## Calculated formation energy and maximum zone-centre phonon frequency without LO shift of crystals that contain gallium

The unnamed code was used with PBEsol to calculate the formation energy and maximum zone-centre phonon frequency without LO shift of 8 crystals that contain gallium. The table gives the results.

| crystal | formation energy (eV/atom) | max. phonon at Γ, no LO shift (cm⁻¹) |
|---|---|---|
| YSc3GaN5 (I4mm) | −1.553 | 736.0 |
| GaCl2 (Pnna) | −1.045 | 373.9 |
| GaNi7P2 (I4/mmm) | −0.509 | 404.9 |
| Al2Ga4P3N3 (Pm) | −0.451 | 673.5 |
| GaAs (wurtzite) | −0.305 | 263.4 |
| AlGaCu2Te4 (I-4) | −0.262 | 301.1 |
| GaIn3 (Cmmm) | 0.018 | 126.7 |
| GaInGe (P6_3/mmc) | 0.143 | 211.3 |

Where the maximum zone-centre phonon frequency without LO shift is higher, the formation energy is mostly lower. Al2Ga4P3N3 and GaCl2 break the tendency. With 673.5 cm⁻¹, the maximum zone-centre phonon frequency without LO shift of Al2Ga4P3N3 is higher than the 373.9 cm⁻¹ of GaCl2. Its formation energy, −0.451 eV/atom, is higher than the −1.045 eV/atom of GaCl2.

The calculations cover crystals that may not all be makeable. Some exist only on paper.